The table lists the mean nearest-neighbour distance, density and cohesive energy of 10 crystals that contain oxygen, calculated with AFQMC in the unnamed code.

| crystal | structure | mean nearest-neighbour distance (Å) | density (g/cm³) | cohesive energy (eV/atom) |
|---|---|---|---|---|
| BeO | zinc blende | 1.652 | 3.0 | 6.168 |
| CaSiO3 | cubic perovskite | 1.936 | 4.2 | 6.093 |
| SrSiO3 | cubic perovskite | 1.978 | 5.6 | 5.986 |
| Li2O | antifluorite | 1.986 | 2.1 | 4.035 |
| CaGeO3 | cubic perovskite | 2.021 | 5.1 | 5.291 |
| SrGeO3 | cubic perovskite | 2.055 | 6.3 | 5.281 |
| MgO | CsCl type | 2.275 | 3.7 | 4.335 |
| CaO | rock salt | 2.402 | 3.4 | 5.514 |
| K2O | antifluorite | 2.762 | 2.4 | 2.662 |
| BaO | rock salt | 2.768 | 6.0 | 5.108 |

- Values of density range from 2.1 g/cm³ for Li2O to 6.3 g/cm³ for SrGeO3.
- Sorting by cohesive energy does not bring the density into any clear order.
- Crystals that have the cubic perovskite structure (4 in the table) average 5.3 g/cm³ in density, and the rest 3.4 g/cm³.